Density of states near the Fermi level and work function for a set of films with (001) faces

Listed here are the density of states near the Fermi level and work function of 9 films with (001) faces, as obtained from r2SCAN+rVV10 calculations run in VASP. The crystal structures had been relaxed with r2SCAN before these calculations.

```
crystal           crystal structure    film  DOS within 0.2 eV of the Fermi level (states/eV per atom)  work function (eV)
MoO2(001)                  P4_2/mnm   5.4 Å                                                       0.26               4.409
NiB(001)                       Cmcm  10.4 Å                                                       0.27               5.346
TiSi2(001)                     Cmcm   7.1 Å                                                       0.42               4.578
HfTa2Ge6(001)                  C222  20.5 Å                                                       0.43               4.331
TiAl2(001)                 I4_1/amd  12.1 Å                                                       0.46               4.409
TiTa2Si3Ge3(001)                 C2  20.0 Å                                                       0.46               4.286
Ti2VN3(001)                  I4/mmm  12.5 Å                                                       0.51               3.134
Mo(001)                         bcc  11.0 Å                                                       0.90               3.964
YbSi(001)                      Cmcm   5.8 Å                                                       1.05               3.589
```

- On the whole, a higher density of states near the Fermi level goes together with a smaller work function in this table.
- The tendency does not hold for TiSi2(001) and MoO2(001). With 0.42 states/eV per atom against 0.26 states/eV per atom, TiSi2(001) has the higher density of states near the Fermi level, but with 4.578 eV against 4.409 eV, its work function is larger.
- The highest density of states near the Fermi level in the table belongs to YbSi(001), at 1.05 states/eV per atom. The lowest belongs to MoO2(001), at 0.26 states/eV per atom.